Calculated lattice parameter a and maximum zone-centre phonon frequency without LO shift for crystals of space group P4_2/nmc

This table gives calculated values of the lattice parameter a and maximum zone-centre phonon frequency without LO shift for 8 crystals of space group P4_2/nmc. All calculations were carried out with PET-MAD-S 1.6+D3(BJ) in UPET 0.3.1.

| crystal | a (Å) | max. phonon at Γ, no LO shift (cm⁻¹) |
|---|---|---|
| SnO2 | 3.5490 | 746.89 |
| HfO2 | 3.5697 | 689.74 |
| TiO2 | 3.3572 | 673.47 |
| ZrO2 | 3.5905 | 653.20 |
| SiS2 | 3.3609 | 642.90 |
| SnS2 | 3.7759 | 381.51 |
| PbS2 | 4.0502 | 307.50 |
| HgBr2 | 4.1797 | 160.84 |

The lattice parameter a ranges from 3.3572 Å for TiO2 to 4.1797 Å for HgBr2. On the whole, the maximum zone-centre phonon frequency without LO shift is lower where the lattice parameter a is larger.

SnO2 and TiO2 go against this tendency. The lattice parameter a is larger for SnO2 (3.5490 Å) than for TiO2 (3.3572 Å), whereas the maximum zone-centre phonon frequency without LO shift of SnO2, 746.89 cm⁻¹, is higher than that of TiO2, 673.47 cm⁻¹. Another pair that breaks the pattern is HfO2 and SiS2. Although HfO2 has the larger lattice parameter a, at 3.5697 Å compared with 3.3609 Å, its maximum zone-centre phonon frequency without LO shift of 689.74 cm⁻¹ is higher than that of SiS2, which is 642.90 cm⁻¹. The mean lattice parameter a is 3.5166 Å among the 4 crystals that contain oxygen and 3.8417 Å among the remainder.